Table of defect formation energy, maximum shift of a host atom and outward shift of the neighbours for point defects in crystals that contain lithium

This page collects the defect formation energy, maximum shift of a host atom and outward shift of the neighbours of 7 point defects in crystals that contain lithium, as calculated with PBEsol in CP2K.

```json
[
  {"crystal": "LiBO2", "crystal structure": "P2_1/c", "defect": "O vacancy (3-fold site), cell of 31 atoms", "defect formation energy (eV)": 5.96, "max. shift of a host atom (Å)": 0.63, "mean outward shift of neighbours (Å)": -0.3},
  {"crystal": "LiHS", "crystal structure": "Pmc2_1", "defect": "H vacancy (site 2 of 2), cell of 23 atoms", "defect formation energy (eV)": 1.69, "max. shift of a host atom (Å)": 0.44, "mean outward shift of neighbours (Å)": 0.4},
  {"crystal": "LiAlBr4", "crystal structure": "Cmmm", "defect": "Li vacancy, cell of 47 atoms", "defect formation energy (eV)": 3.41, "max. shift of a host atom (Å)": 0.15, "mean outward shift of neighbours (Å)": -0.1},
  {"crystal": "LiHg3", "crystal structure": "P6_3/mmc", "defect": "Hg vacancy, cell of 23 atoms", "defect formation energy (eV)": 0.58, "max. shift of a host atom (Å)": 0.12, "mean outward shift of neighbours (Å)": -0.1},
  {"crystal": "LiMgSb", "crystal structure": "half-Heusler", "defect": "Sb vacancy, cell of 23 atoms", "defect formation energy (eV)": 2.22, "max. shift of a host atom (Å)": 0.11, "mean outward shift of neighbours (Å)": -0.1},
  {"crystal": "Li2CdGe", "crystal structure": "Heusler", "defect": "Ge vacancy, cell of 31 atoms", "defect formation energy (eV)": 1.03, "max. shift of a host atom (Å)": 0.08, "mean outward shift of neighbours (Å)": 0.0},
  {"crystal": "LiC6", "crystal structure": "P6/mmm", "defect": "Li vacancy, cell of 41 atoms", "defect formation energy (eV)": 0.15, "max. shift of a host atom (Å)": 0.03, "mean outward shift of neighbours (Å)": 0.0}
]
```

The O vacancy in LiBO2 has the highest defect formation energy in the table, at 5.96 eV, while the Li vacancy in LiC6 has the lowest defect formation energy, at 0.15 eV. A higher defect formation energy tends to go with a larger maximum shift of a host atom, although not in every case. This does not hold for the Li vacancy in LiAlBr4 and the H vacancy in LiHS. The defect formation energy of the Li vacancy in LiAlBr4 is higher (3.41 eV against 1.69 eV), but its maximum shift of a host atom of 0.15 Å is smaller than the 0.44 Å of the H vacancy in LiHS.